Transverse speed of sound, Poisson's ratio and elastic constant C33 of crystals of space group R-3m that contain carbon

Here you will find 16 crystals of space group R-3m that contain carbon, each with its transverse speed of sound, Poisson's ratio and elastic constant C33. None of these values are measured. They come from PET-MAD-S 1.6 calculations run in UPET.

| crystal | transverse speed of sound (km/s) | Poisson's ratio | C33 (GPa) |
|---|---|---|---|
| Hf8C5 | 3.08 | 0.168 | 296.10 |
| Zr4VC5 | 4.97 | 0.205 | 423.05 |
| Ti2GaC | 4.28 | 0.212 | 303.15 |
| ZrV3C4 | 5.27 | 0.212 | 429.23 |
| Zr5C2N3 | 4.70 | 0.214 | 385.59 |
| Hf2GaC | 2.91 | 0.218 | 311.87 |
| Zr7C3N4 | 4.64 | 0.220 | 377.56 |
| Hf3MoC4 | 3.76 | 0.220 | 417.41 |
| Ta2AlC | 2.97 | 0.232 | 236.57 |
| VMoC2 | 4.46 | 0.266 | 418.97 |
| Hf2Nb2CN3 | 3.50 | 0.267 | 391.03 |
| Ta4NbC5 | 3.22 | 0.268 | 358.04 |
| Ta3WC4 | 3.16 | 0.275 | 407.45 |
| Tl4C3 | 1.84 | 0.280 | 97.94 |
| Sc4C3 | 4.19 | 0.290 | 194.10 |
| MgSn3C4N8 | 2.48 | 0.340 | 175.86 |

As a rule, the elastic constant C33 is higher where the transverse speed of sound is higher. This is a tendency, not a strict law. Compare Ti2GaC with Ta3WC4. Although Ti2GaC has the higher transverse speed of sound (4.28 km/s, against 3.16 km/s), its elastic constant C33 of 303.15 GPa is lower than the 407.45 GPa of Ta3WC4.